## Crystals with the zinc-blende structure: lattice parameter a and maximum zone-centre phonon frequency without LO shift

Below are 11 crystals with the zinc-blende structure with their lattice parameter a and maximum zone-centre phonon frequency without LO shift, all computed at the PBE+D3(BJ) level using CP2K.

```
crystal  a (Å)  max. phonon at Γ, no LO shift (cm⁻¹)
BP       4.503                                829.57
BAs      4.777                                696.63
InN      5.037                                450.59
AgS      5.632                                228.88
AlAs     5.680                                362.22
CdS      5.892                                234.31
AgSe     5.897                                171.82
InP      5.908                                299.05
AgBr     6.224                                113.30
AgTe     6.275                                151.98
HgTe     6.579                                111.29
```

In this set, the maximum zone-centre phonon frequency without LO shift is highest for BP (829.57 cm⁻¹) and lowest for HgTe (111.29 cm⁻¹). Across the table, maximum zone-centre phonon frequency without LO shift and lattice parameter a mostly move in opposite directions, a higher maximum zone-centre phonon frequency without LO shift usually meaning a smaller lattice parameter a. Despite a maximum zone-centre phonon frequency without LO shift of 299.05 cm⁻¹, higher than the 228.88 cm⁻¹ of AgS, InP has a lattice parameter a of 5.908 Å, which is larger than the 5.632 Å of AgS. Averaged over the 4 entries that contain silver, the maximum zone-centre phonon frequency without LO shift is 166.50 cm⁻¹. For the rest it is 426.24 cm⁻¹.